### Calculated maximum atomic spin moments of crystals of three elements

The following table contains calculated maximum atomic spin moments for 8 crystals of three elements. The calculations used LDA as implemented in SIESTA 5.4.2. Before these calculations, the structures had been relaxed with PBE. Values of the mean atomic mass were not calculated but follow from the composition stated in the formula.

```json
[
  {"crystal": "TiVO4 (P2_1/c)", "mean atomic mass (u)": 27.1, "max. spin moment of an atom (μB)": 0.88},
  {"crystal": "CoNiO2 (Pmmm)", "mean atomic mass (u)": 37.4, "max. spin moment of an atom (μB)": 2.35},
  {"crystal": "MnCoSi (Pnma)", "mean atomic mass (u)": 47.3, "max. spin moment of an atom (μB)": 2.81},
  {"crystal": "Na2IrO3 (C2/m)", "mean atomic mass (u)": 47.7, "max. spin moment of an atom (μB)": 0.04},
  {"crystal": "TiBrCl (Imma)", "mean atomic mass (u)": 54.4, "max. spin moment of an atom (μB)": 1.85},
  {"crystal": "NiCuRh (I4mm)", "mean atomic mass (u)": 75.0, "max. spin moment of an atom (μB)": 0.56},
  {"crystal": "CuPd2Rh3 (P-62m)", "mean atomic mass (u)": 97.5, "max. spin moment of an atom (μB)": 0.26},
  {"crystal": "Mn2InAu (P4/mmm)", "mean atomic mass (u)": 105.4, "max. spin moment of an atom (μB)": 3.57}
]
```

In this table the maximum atomic spin moment and the mean atomic mass show no clear relation. The largest and smallest values of the maximum atomic spin moment are those of Mn2InAu (3.57 μB) and Na2IrO3 (0.04 μB).